## Crystals that contain oxygen: band gaps

The table below lists the band gaps of 9 crystals that contain oxygen, calculated with PBE in CP2K. All calculations start from structures that had already been relaxed with PBEsol. The mean atomic mass needs no calculation, since the formula alone fixes it.

```
crystal	structure	band gap (eV)	mean atomic mass (u)
HfTi2SiO8	Pmmm	1.300	36
Rb2AlGaO4	F-43m	3.119	41
BaSrTi2O6	P4mm	1.854	42
Fe2SnPbO6	Fm-3m	0.000	53
Nb2CO	R-3m	0.000	53
ZrHfO4	C2	4.368	56
Hf2GeSnO8	Imm2	1.931	56
NaSn2BiO6	R3	1.939	57
Ag2W3O9	P-3m1	0.000	65
```

ZrHfO4 and NaSn2BiO6 have nearly the same mean atomic mass (56 u and 57 u) but clearly different band gaps (4.368 eV and 1.939 eV). Sorting the crystals by mean atomic mass does not bring any clear order into the band gap. The 3 crystals that contain hafnium have a mean band gap of 2.533 eV, the others one of 1.152 eV.